Crystals that contain germanium: minimum direct gaps

For 11 crystals that contain germanium, the minimum direct gaps were computed at the GLLB-SC level in GPAW and are listed here. The crystal structures had been relaxed with PBEsol before these calculations. The mean atomic mass in the table was taken from the formula, not calculated. These calculations said nothing about whether each crystal can be made. Some are known only on paper.

```
crystal            minimum direct gap (eV)  mean atomic mass (u)
CaTi2GeO6 (Fm-3m)                     4.13                  30.4
GeO2 (Ima2)                           6.79                  34.9
GeO2 (Fd-3m)                          5.52                  34.9
Si5Ge (Imm2)                          1.46                  35.5
SiGe5N8 (Pm)                          4.16                  35.9
ZrGe3O8 (C222)                        4.74                  36.4
Zr3GeO8 (I-42m)                       7.21                  39.5
HfZn2GeO6 (R3)                        5.14                  47.8
Hf2SiGeO8 (I-4)                       7.56                  48.8
Si3GeSn2 (Imm2)                       0.45                  65.7
GeSnTeS (R3m)                         0.37                  87.8
```

Across the table, the minimum direct gap gave no clear indication of the mean atomic mass.